Using PBEsol as implemented in the unnamed plane-wave code, the maximum gap near the Fermi level and defect formation energy were calculated for 13 calcium vacancies. The results are shown below.

| crystal | crystal structure | defect | max. gap near the Fermi level (eV) | defect formation energy (eV) |
|---|---|---|---|---|
| SrCaF4 | P4/mmm | Ca vacancy, cell of 47 atoms | 7.020 | 13.80 |
| CaSeO4 | I4_1/a | Ca vacancy, cell of 23 atoms | 3.437 | 11.14 |
| CaSO4 | Pmn2_1 | Ca vacancy, cell of 23 atoms | 5.897 | 10.88 |
| CaCO3 | R-3c | Ca vacancy, cell of 39 atoms | 5.069 | 9.94 |
| Ba2CaWO6 | I4/m | Ca vacancy, cell of 39 atoms | 3.069 | 9.42 |
| CaGa2O4 | spinel | Ca vacancy, cell of 27 atoms | 2.261 | 8.89 |
| SrCaTi2O6 | I-42m | Ca vacancy, cell of 39 atoms | 2.214 | 8.87 |
| CaC2 | I4/mmm | Ca vacancy, cell of 47 atoms | 1.140 | 8.21 |
| CaCl2O4 | – | Ca vacancy, sheet, cell of 27 atoms | 2.703 | 8.11 |
| CaTiO3 | cubic perovskite | Ca vacancy, cell of 39 atoms | 2.068 | 8.08 |
| Ca3SiO5 | R3m | Ca vacancy (site 1 of 3), cell of 26 atoms | 3.473 | 8.01 |
| CaLa2S4 | I-42d | Ca vacancy, cell of 27 atoms | 1.316 | 5.60 |
| Ca2VO3 | C2/m | Ca vacancy, cell of 47 atoms | 0.610 | 2.37 |

In this set, no crystal has a maximum gap near the Fermi level above that of the Ca vacancy in SrCaF4 (7.020 eV), and none has one below that of the Ca vacancy in Ca2VO3 (0.610 eV). On the whole, a larger maximum gap near the Fermi level goes with a higher defect formation energy in this table. Check the Ca vacancy in Ca3SiO5 and the Ca vacancy in CaGa2O4 for yourself. The Ca vacancy in Ca3SiO5 has the larger maximum gap near the Fermi level (3.473 eV, against 2.261 eV for the Ca vacancy in CaGa2O4), yet its defect formation energy (8.01 eV) is lower than that of the Ca vacancy in CaGa2O4 (8.89 eV). The defect energies assume that atoms are exchanged with the pure elements, and the defects carry no charge.